**Calculated density, formation energy and volume per atom for crystals that contain thorium**

Each row is one of 12 crystals that contain thorium, with its calculated density, formation energy and volume per atom. The method was PBEsol, and the program was the unnamed code. These calculations do not show whether all of these crystals can be made. Some exist only on paper.

| crystal | density (g/cm³) | formation energy (eV/atom) | volume per atom (Å³) |
|---|---|---|---|
| ThB12 (Fm-3m) | 5.561 | −0.27 | 8.31 |
| ThCu2H2 (P6/mmm) | 10.103 | −0.31 | 11.87 |
| ThO2 (Pnma) | 10.907 | −3.83 | 13.40 |
| ThHfPd6 (P6_3/mmc) | 13.012 | −0.89 | 16.73 |
| ThPt2Si2 (P4/nmm) | 12.802 | −1.18 | 17.60 |
| ThSi2 (I4/mmm) | 8.069 | −0.37 | 19.77 |
| Th3Co3Sn2Pb (Amm2) | 11.741 | −0.49 | 20.70 |
| Th2PIO2 (P4mm) | 8.607 | −2.59 | 21.03 |
| ThLa2Cd3Ir3 (Amm2) | 11.887 | −0.52 | 22.10 |
| ThZnSe3 (Cmcm) | 7.764 | −1.24 | 22.86 |
| ThAsSe (P4/nmm) | 9.139 | −1.47 | 23.37 |
| Th2Cu (I4/mcm) | 11.981 | −0.09 | 24.38 |

Th2Cu has the largest volume per atom in the table, 24.38 Å³. ThB12 has the smallest volume per atom, 8.31 Å³. In this table the formation energy neither rises nor falls with the volume per atom in any clear way. The volume per atom of Th3Co3Sn2Pb is 20.70 Å³, that of Th2PIO2 is 21.03 Å³, nearly the same. The formation energy is −0.49 eV/atom for Th3Co3Sn2Pb but −2.59 eV/atom for Th2PIO2.